For 11 crystals that contain gallium, the table gives Young's modulus and band gap as calculated with PBEsol in Quantum ESPRESSO 7.5.

```
crystal               Young's modulus (GPa)  band gap (eV)
Na2GaH4ClO4 (P4/nmm)                     42           4.12
LiGa (Fd-3m)                             79           0.00
GaRu (CsCl type)                        270           0.00
AlGaBi2 (I-42d)                          55           0.00
GaBAs2 (I-42d)                          173           0.76
GaBi (zinc blende)                       54           0.00
Al2GaN3 (I-4m2)                         286           3.13
GaInAsP (Pmn2_1)                         90           0.15
Ga2CoRu (Heusler)                       257           0.00
Ga2In2AsP3 (Amm2)                        98           0.55
ZnGa4CdO8 (F-43m)                       172           2.01
```

Of the crystals in the table, Al2GaN3 has the highest Young's modulus, 286 GPa, and Na2GaH4ClO4 the lowest Young's modulus, 42 GPa. Across the table, the band gap and the Young's modulus vary without a clear connection. Compared with measurement, band gaps from PBEsol are usually too small. Whether every crystal here can actually be made is not shown by these calculations. Some are known only on paper.